## Crystals of space group P1 that contain arsenic and their band gap and formation energy

The table holds 10 crystals of space group P1 that contain arsenic. It lists their band gap and formation energy. VASP was used to compute these with r2SCAN. The mean atomic mass does not come from the calculations. The formula fixes it.

| crystal | band gap (eV) | mean atomic mass (u) | formation energy (eV/atom) |
|---|---|---|---|
| Zn2SnPbSb2As2 | 0.000 | 106.25 | -0.09 |
| Cd2GeSnAs4 | 0.000 | 89.48 | -0.11 |
| Nb4As3P | 0.000 | 78.42 | -0.87 |
| Zn2Pb2SbAsP2 | 0.000 | 100.47 | -0.06 |
| Al3In3Sb2AsP3 | 0.175 | 69.73 | -0.40 |
| Zn2Sn2SbAsP2 | 0.500 | 78.35 | -0.20 |
| Zn2Ge2SbAsP2 | 0.804 | 66.83 | -0.18 |
| Zn2Si2SbAsP2 | 1.105 | 55.70 | -0.24 |
| Al3Ga2InAs6 | 1.518 | 65.40 | -0.52 |
| Al5In3As4P4 | 1.758 | 56.43 | -0.55 |

In the series Zn2Si2SbAsP2 1.105 eV, Zn2Ge2SbAsP2 0.804 eV, Zn2Sn2SbAsP2 0.500 eV, Zn2Pb2SbAsP2 0.000 eV, one element moves down its group. The band gap decreases every time. The mean atomic mass mostly falls as the band gap grows. A few crystals may break this pattern. Compare Zn2Sn2SbAsP2 with Al3In3Sb2AsP3. The band gap is larger for Zn2Sn2SbAsP2, at 0.500 eV against 0.175 eV. The mean atomic mass of Zn2Sn2SbAsP2, 78.35 u, is nevertheless higher than that of Al3In3Sb2AsP3, 69.73 u.

Not all of these crystals are known to be makeable. Calculations like these cannot decide that. Some exist only on paper.